### Distance to the site's neighbours, substitution energy and change in volume per atom for a set of gallium-doped crystals

For 11 gallium-doped crystals we computed the distance to the site's neighbours, substitution energy and change in volume per atom at the PET-OMat-S level in UPET. The results are given in the following table.

| crystal | crystal structure | defect | mean distance to neighbours (Å) | substitution energy (eV) | change in volume (%) |
|---|---|---|---|---|---|
| Mg2SiSnN4 | I-4 | Ga-doped, cell of 32 atoms | 1.97 | 0.10 | -1.3 |
| Si2GeC | Pmm2 | Ga-doped, cell of 32 atoms | 2.41 | 0.13 | -0.3 |
| MnCo2Ge | Heusler | Ga-doped, cell of 32 atoms | 2.50 | -0.08 | -0.2 |
| PdIrGe | P4/nmm | Ga-doped, cell of 24 atoms | 2.53 | 0.22 | -0.2 |
| Sr2Ni2SiGe | Pmm2 | Ga-doped, cell of 24 atoms | 2.45 | 0.47 | 0.4 |
| Si | I-43m | Ga-doped, cell of 46 atoms | 2.42 | 0.47 | 0.5 |
| FeCoNi | I4mm | Ga-doped, cell of 27 atoms | 2.55 | -0.55 | 0.5 |
| Zr2SiSnO8 | I-4m2 | Ga-doped, cell of 48 atoms | 1.86 | 4.50 | 1.3 |
| SiGeS4 | I-4 | Ga-doped, cell of 30 atoms | 2.29 | 0.85 | 1.5 |
| Si3GeO8 | P-4 | Ga-doped, cell of 24 atoms | 1.84 | 5.56 | 1.8 |
| Si3GeSn2N8 | Imm2 | Ga-doped, cell of 28 atoms | 2.01 | 1.57 | 2.5 |

On the whole, the distance to the site's neighbours goes down as the substitution energy goes up: where the substitution energy is higher, the distance to the site's neighbours is mostly smaller. One exception is Ga-doped Sr2Ni2SiGe compared with Ga-doped Mg2SiSnN4: Ga-doped Sr2Ni2SiGe has the higher substitution energy of the two (0.47 eV against 0.10 eV), yet its distance to the site's neighbours is larger (2.45 Å against 1.97 Å). If we take only the 3 crystals that contain tin, the mean distance to the site's neighbours is 1.95 Å. For the rest it is 2.37 Å. Looking at the distance to the site's neighbours, Ga-doped FeCoNi comes out on top with 2.55 Å, and Ga-doped Si3GeO8 comes last with 1.84 Å. For the defects, we take the neutral charge state and measure energies against the pure elements as the source and sink of atoms.